# Lattice parameter a, density and band gap of crystals of space group P-3m1 that contain nitrogen

For 8 crystals of space group P-3m1 that contain nitrogen, the table gives the lattice parameter a, density and band gap as calculated with HSE06 in VASP. The formula gives the mean atomic mass, so no calculation enters it.

```
crystal  a (Å)  mean atomic mass (u)  density (g/cm³)  band gap (eV)
LuYN2    3.411                    73              8.6            1.0
Li2HfN2  3.229                    44              7.5            3.0
Li2SnN2  3.243                    32              5.4            3.3
Li6I3N   4.002                    44              3.7            3.0
Li2TiN2  3.049                    18              3.4            1.9
MgBe2N2  2.931                    14              3.1            5.4
Li6Br3N  3.763                    30              3.0            3.1
Li6NCl3  3.615                    16              1.9            3.3
```

Of all crystals in the table, MgBe2N2 has the largest band gap (5.4 eV) and LuYN2 the smallest (1.0 eV). In most cases, a higher mean atomic mass goes together with a smaller band gap. Compare Li2SnN2 with Li2TiN2: Li2SnN2 has the higher mean atomic mass, 32 u against 18 u, while its band gap of 3.3 eV is larger than the 1.9 eV of Li2TiN2.